Below you will find 7 crystals that contain sulfur, together with their bulk modulus, transverse speed of sound and shear modulus. These numbers were calculated using UPET 0.3.1 and PET-OMat-S+D3(BJ).

```
crystal            structure  bulk modulus (GPa)  transverse speed of sound (km/s)  shear modulus (GPa)
AlInS3                   R3c                86.3                             2.864                33.67
ZnS              zinc blende                76.4                             2.822                33.10
Zn4Be2Cd3Hg3S12           Cm                65.8                             2.079                22.58
Cd2SeS                 I-42d                54.0                             1.714                15.23
K2Na2H4SeS3               Cm                18.0                             1.671                 5.86
Cd5SnSeS5                 Cm                41.6                             1.591                12.45
K2Na2H4Se3S               Cm                15.3                             1.518                 5.92
```

There is a tendency here: the higher the shear modulus, the higher the bulk modulus. It does not hold for every pair. Not every pair follows this. The bulk modulus of K2Na2H4Se3S (15.3 GPa) is lower than that of K2Na2H4SeS3 (18.0 GPa), even though K2Na2H4Se3S has a higher shear modulus, 5.92 GPa against 5.86 GPa. The bulk modulus ranges from 15.3 GPa for K2Na2H4Se3S up to 86.3 GPa for AlInS3. Averaged over the 4 crystals that contain selenium, the bulk modulus is 32.2 GPa, compared with 76.2 GPa for the remaining crystals.